## Calculated change in volume per atom and distance to the site's neighbours of sulfur-doped crystals that contain tellurium

The following data cover 18 sulfur-doped crystals that contain tellurium. Their change in volume per atom and distance to the site's neighbours were calculated with PET-OMat-S+D3(BJ), using UPET 0.3.1.

```
crystal      crystal structure                     defect  change in volume (%)  mean distance to neighbours (Å)
SbTe                     P-3m1  S-doped, cell of 48 atoms                  -0.8                             3.03
Sb3TeSe2                 P-3m1  S-doped, cell of 48 atoms                  -0.8                             3.01
BiTeCl                  P6_3mc  S-doped, cell of 24 atoms                  -1.8                             2.83
BiSbTeSe2                   Cm  S-doped, cell of 30 atoms                  -0.6                             2.73
BiSb3Te3Se3                R3m  S-doped, cell of 30 atoms                  -0.4                             2.71
InSb3Te4Se2                 P1  S-doped, cell of 30 atoms                  -0.3                             2.67
Cd4Te3Se                  P3m1  S-doped, cell of 32 atoms                  -2.0                             2.59
CdTe                  wurtzite  S-doped, cell of 36 atoms                  -1.7                             2.59
Ga3CuAs2Te2              P-4m2  S-doped, cell of 32 atoms                   0.0                             2.50
MgTe                       R3m  S-doped, cell of 24 atoms                  -3.4                             2.50
ScSbTeSe2                  R3m  S-doped, cell of 35 atoms                  -1.0                             2.49
Hg3Te2Br2                I2_13  S-doped, cell of 28 atoms                  -0.8                             2.46
Ga3InTeSe3                P3m1  S-doped, cell of 32 atoms                  -0.7                             2.43
WMoTe2Se2                 P3m1  S-doped, cell of 24 atoms                  -1.6                             2.42
WMo3TeSe7                   Cm  S-doped, cell of 24 atoms                  -0.7                             2.41
MoTeSe                     R3m  S-doped, cell of 48 atoms                  -0.6                             2.41
Ga4TeSe3                  P3m1  S-doped, cell of 48 atoms                  -0.5                             2.39
Ga2TeSe                  P-6m2  S-doped, cell of 32 atoms                  -1.6                             2.38
```

In this table the change in volume per atom and the distance to the site's neighbours show no clear relation. The values of change in volume per atom span the interval between S-doped MgTe, with -3.4 %, and S-doped Ga3CuAs2Te2, with 0.0 %.